The mean nearest-neighbour distance, work function and density of states near the Fermi level of 10 films with (100) faces were obtained from PBEsol calculations performed with Quantum ESPRESSO 7.5 and are collected in the table.

```
crystal,crystal structure,film,mean nearest-neighbour distance (Å),work function (eV),DOS within 0.2 eV of the Fermi level (states/eV per atom)
FeCoB2(100),Pmn2_1,9.0 Å,1.9253,5.2,0.59
TaNbN(100),P4/nmm,6.2 Å,2.0966,3.7,0.81
HfTiN(100),Cmmm,13.9 Å,2.1088,3.6,0.60
PdSi(100),Pnma,8.3 Å,2.4031,4.9,0.39
MoP2(100),C2/m,3.7 Å,2.4186,4.7,0.57
TiPdSi2(100),Pmn2_1,7.8 Å,2.4936,4.5,0.49
W2Mo3(100),C2/m,6.4 Å,2.6006,4.2,1.04
Sr2AlPd2(100),Fdd2,5.1 Å,2.6828,2.9,0.61
Zr2Si(100),I4/mcm,9.8 Å,2.7099,2.9,0.78
CaLi2(100),I4/mmm,5.7 Å,3.2147,2.9,0.99
```

A larger work function is, in most cases, accompanied by a smaller mean nearest-neighbour distance. Not every pair fits. For MoP2(100) the work function is 4.7 eV and the mean nearest-neighbour distance is 2.4186 Å. For TaNbN(100) they are 3.7 eV and 2.0966 Å. The mean nearest-neighbour distance of MoP2(100) is larger, although its work function is larger. Among the crystals listed, the mean nearest-neighbour distance is largest for CaLi2(100), at 3.2147 Å, and smallest for FeCoB2(100), at 1.9253 Å.